## A comparison of band gap and minimum optical phonon frequency among crystals of four elements

The table below lists the band gap and minimum optical phonon frequency of 6 crystals of four elements, calculated with PBEsol in VASP 6.6.1. Keep in mind that the mean atomic mass is taken from the formula and is not an output of the calculations.

| crystal | band gap (eV) | min. optical phonon at Γ (cm⁻¹) | mean atomic mass (u) |
|---|---|---|---|
| TiRuCN (P3m1) | 0.00 | 88 | 43.7 |
| MnGaNiRh (Pmmm) | 0.00 | 138 | 71.6 |
| Al2In3As4N (R3m) | 0.00 | 31 | 71.2 |
| ZnPb3Te2Se2 (R3m) | 0.15 | 21 | 137.5 |
| Rb2NbVO6 (Fm-3m) | 0.58 | −403 | 41.1 |
| BaHf2PbO6 (Amm2) | 3.72 | −29 | 79.8 |

Crystals with a larger band gap tend to have a lower minimum optical phonon frequency, though not without exceptions. Compare BaHf2PbO6 and Rb2NbVO6. The band gap of BaHf2PbO6 (3.72 eV) is larger than that of Rb2NbVO6 (0.58 eV), but the minimum optical phonon frequency of BaHf2PbO6 (−29 cm⁻¹) is higher than that of Rb2NbVO6 (−403 cm⁻¹). In the phonon table, any negative frequency should be taken as an imaginary one. A structure with imaginary frequencies is not stable in the form that was computed.